## Refractive index, formation energy and static permittivity of crystals that contain aluminium

The table gives calculated values for 10 crystals that contain aluminium. It shows the refractive index, formation energy and static permittivity. We used PBEsol in VASP 6.6.1 for all of them.

```
crystal            long-wavelength refractive index  formation energy (eV/atom)  static relative permittivity
LiZnAlF6 (P312)                                 1.5                       -3.02                             7
AlB5N6 (P31m)                                   2.2                       -1.26                             8
KAlF4 (P4/mbm)                                  1.4                       -3.38                             9
CaAlNO (Pmc2_1)                                 2.1                       -2.09                             9
AlAgS2 (P6_3/mmc)                               2.7                       -0.74                            10
Al5As4P (I-4m2)                                 3.1                       -0.46                            11
LuAlO3 (P3m1)                                   2.0                       -3.23                            12
AlGa3AsP3 (Amm2)                                3.3                       -0.42                            13
Al5Sb4As (I-4)                                  3.4                       -0.17                            13
ScAl2BN4 (P-42m)                                2.5                       -1.17                            13
```

- In most cases, a higher refractive index goes with a higher static permittivity. There may be exceptions.
- Compare AlB5N6 with LuAlO3. The refractive index is higher for AlB5N6 (2.2) than for LuAlO3 (2.0). But the static permittivity of AlB5N6 (8) is lower than that of LuAlO3 (12).
- Of the crystals in the table, 3 contain arsenic. On average, their static permittivity is 12. For the remaining ones it is 10.